Table of change in volume per atom and distance to the site's neighbours for sulfur-doped crystals

The table lists the change in volume per atom and distance to the site's neighbours of 15 sulfur-doped crystals, calculated with GFN1-xTB in tblite.

| crystal | crystal structure | defect | change in volume (%) | mean distance to neighbours (Å) |
|---|---|---|---|---|
| NbMo3Se8 | Pmm2 | S-doped, cell of 24 atoms | −0.71 | 2.462 |
| TiN | rock salt | S-doped, cell of 32 atoms | 4.23 | 2.320 |
| GaAlAs2 | Pmn2_1 | S-doped, cell of 32 atoms | 0.63 | 2.450 |
| In2AsP | Cm | S-doped, cell of 24 atoms | 0.92 | 2.614 |
| GaInP2 | R3m | S-doped, cell of 28 atoms | 1.10 | 2.544 |
| Ti8CN3 | Cmmm | S-doped, cell of 24 atoms | 5.37 | 2.321 |
| In3As2P | P3m1 | S-doped, cell of 24 atoms | −0.44 | 2.613 |
| Ti2O | CdI2 type | S-doped, cell of 27 atoms | 3.74 | 2.311 |
| GaAs | I-4m2 | S-doped, −3% biaxial strain in the (001) plane, cell of 32 atoms | 1.07 | 2.485 |
| Al2Ga3P5 | R3m | S-doped, cell of 30 atoms | 1.27 | 2.448 |
| Ti4CN3 | Pm-3m | S-doped, cell of 32 atoms | 3.96 | 2.297 |
| Al3InAs2P2 | Pm | S-doped, +2.4% biaxial strain in the (001) plane, cell of 32 atoms | −0.48 | 2.498 |
| AlGa5As6 | R3 | S-doped, cell of 24 atoms | 1.60 | 2.489 |
| Al2AsP | P3m1 | S-doped, cell of 48 atoms | 1.17 | 2.432 |
| Ga5InAs5P | P3m1 | S-doped, cell of 36 atoms | 0.72 | 2.481 |

Among the crystals listed, S-doped Ti8CN3 has the largest change in volume per atom, at 5.37 %, and S-doped NbMo3Se8 the smallest change in volume per atom, at −0.71 %. As the distance to the site's neighbours increases, the change in volume per atom tends to decrease. S-doped In2AsP has a larger distance to the site's neighbours than S-doped NbMo3Se8 (2.614 Å against 2.462 Å), yet its change in volume per atom is larger, at 0.92 % against −0.71 %. S-doped GaInP2 is a further exception when compared with S-doped GaAlAs2. Its distance to the site's neighbours is larger, 2.544 Å versus 2.450 Å, but its change in volume per atom is larger, 1.10 % versus 0.63 %. A mean change in volume per atom of 4.33 % applies to the 4 crystals that contain titanium, while the rest average 0.62 %.